This table gives the volumes per atom of 8 crystals of space group P4/mmm as calculated with PBE in the unnamed plane-wave code. The mean atomic mass is given for reference and is obtained from the formula alone.

| crystal | volume per atom (Å³) | mean atomic mass (u) |
|---|---|---|
| In | 30.66 | 114.82 |
| GaSb | 25.10 | 95.74 |
| NaInSe | 31.64 | 72.26 |
| Al3BiO | 19.48 | 61.19 |
| YPdCl5 | 25.54 | 53.23 |
| LiTlF4 | 12.54 | 47.89 |
| MgCdS4 | 23.16 | 44.16 |
| Sc2SO | 14.78 | 34.49 |

Crystals with a larger volume per atom tend to have a higher mean atomic mass as well. Compare NaInSe with In: although NaInSe has the larger volume per atom, 31.64 Å³ as opposed to 30.66 Å³, its mean atomic mass (72.26 u) is lower than that of In (114.82 u). The largest volume per atom in this set belongs to NaInSe (31.64 Å³) and the smallest to LiTlF4 (12.54 Å³). With a volume per atom of 25.10 Å³ for GaSb and 25.54 Å³ for YPdCl5, the two crystals are almost alike in this respect, yet their mean atomic mass differs markedly, 95.74 u compared with 53.23 u.

The densities here are likely to be slightly too low, since PBE usually gives volumes slightly larger than measured.